### Table: effective electron mass and band gap for crystals that contain zirconium

This page gives calculated effective electron mass and band gap for 14 crystals that contain zirconium. The calculations were done in SIESTA 5.4.2 at the PW91 level. These calculations start from structures that had already been relaxed with PBE. Keep in mind that the mean atomic mass is worked out from the formula alone.

```
crystal	mean atomic mass (u)	electron mass (mₑ)	band gap (eV)
NaLaZrTiO6 (P2/m)	39.7	0.717	1.9
Zr2HfSiO8 (Amm2)	43.1	0.792	3.5
Sr2ZrSnO6 (P4/m)	48.1	0.420	2.9
ZrSiO4 (F-43m)	30.6	0.509	5.2
ZrHfPb2O6 (I4mm)	78.0	0.329	2.2
Y2ZrHfO7 (Imma)	50.9	0.705	3.0
ZrHfSiGeO8 (I-4)	41.5	1.458	4.1
CaZr2SnO6 (P4/mmm)	43.7	0.722	2.6
ZrAl2PbO6 (R32)	44.8	2.056	2.2
Y4Zr3HfO14 (R-3m)	46.9	0.717	2.9
BaZrAl2O6 (R32)	37.9	0.871	3.0
Ca3Zr2HfO9 (P-3m1)	41.7	0.588	3.3
ZrSnPb2O6 (I4mm)	72.0	0.331	2.3
ZrTi3O8 (C222)	30.2	0.651	2.2
```

The largest band gap in the table belongs to ZrSiO4 (5.2 eV), the smallest band gap to NaLaZrTiO6 (1.9 eV). In this table the band gap and the mean atomic mass do not seem to be related in any clear way.